Results for crystals that contain scandium: volume per atom, density and maximum zone-centre phonon frequency without LO shift

We computed volume per atom, density and maximum zone-centre phonon frequency without LO shift with BLYP in SIESTA 5.4.2 for 8 crystals that contain scandium, and the table gives the results. Unlike the other columns, the mean atomic mass needs no calculation, since the formula fixes it.

| crystal | structure | volume per atom (Å³) | density (g/cm³) | max. phonon at Γ, no LO shift (cm⁻¹) | mean atomic mass (u) |
|---|---|---|---|---|---|
| ScGa2BiO6 | R3 | 12.552 | 6.5 | 579.0 | 48.94 |
| ScCu2IN2 | I-4m2 | 15.576 | 5.8 | 487.3 | 54.49 |
| Sc3PbB | Pm-3m | 21.316 | 5.5 | 440.6 | 70.58 |
| Sc2PI3 | P4/mmm | 31.973 | 4.3 | 233.7 | 83.60 |
| Sc3SnB | Pm-3m | 20.892 | 4.2 | 442.1 | 52.88 |
| Sc3InB | Pm-3m | 21.306 | 4.1 | 419.8 | 52.10 |
| ScN | zinc blende | 15.055 | 3.3 | 470.7 | 29.48 |
| ScAl3C3 | P6_3/mmc | 12.200 | 3.1 | 759.7 | 23.13 |

As a rule, crystals with a higher maximum zone-centre phonon frequency without LO shift here have a smaller volume per atom, though not every pair follows it. The tendency does not hold for ScCu2IN2 and ScN. The maximum zone-centre phonon frequency without LO shift is 487.3 cm⁻¹ for ScCu2IN2 and 470.7 cm⁻¹ for ScN, while the volume per atom is 15.576 Å³ and 15.055 Å³ respectively, so the volume per atom of ScCu2IN2 is larger. Looking at the maximum zone-centre phonon frequency without LO shift, ScAl3C3 sits at the top with 759.7 cm⁻¹, while Sc2PI3 is at the bottom with 233.7 cm⁻¹.